**Computed maximum zone-centre phonon frequency without LO shift, volume per atom and density of states near the Fermi level for crystals that contain ruthenium**

I ran rev-vdW-DF2 calculations in CP2K for 6 crystals that contain ruthenium, and the table below gives the maximum zone-centre phonon frequency without LO shift, volume per atom and density of states near the Fermi level that came out of them. The mean atomic mass follows from the formula of each crystal and is not one of the calculated results.

| crystal | max. phonon at Γ, no LO shift (cm⁻¹) | volume per atom (Å³) | DOS within 0.2 eV of the Fermi level (states/eV per atom) | mean atomic mass (u) |
|---|---|---|---|---|
| AlRu (CsCl type) | 308 | 13.550 | 0.8 | 64 |
| RuPbN2 (R3m) | 568 | 16.303 | 0.7 | 84 |
| GaRu (CsCl type) | 207 | 13.877 | 1.0 | 85 |
| RuMo (WC type) | 165 | 14.721 | 0.9 | 99 |
| HfRu (CsCl type) | 161 | 16.864 | 0.2 | 140 |
| RuBi2 (Pnnm) | 196 | 25.245 | 0.3 | 173 |

- The density of states near the Fermi level tends to move opposite to the volume per atom, in the sense that crystals whose volume per atom is larger mostly have a lower density of states near the Fermi level.
- GaRu and AlRu go against the trend. With a volume per atom of 13.877 Å³, GaRu lies above AlRu at 13.550 Å³, while its density of states near the Fermi level is higher, at 1.0 states/eV per atom against 0.8 states/eV per atom.
- GaRu comes out with the highest density of states near the Fermi level in the table (1.0 states/eV per atom), and HfRu with the lowest density of states near the Fermi level (0.2 states/eV per atom).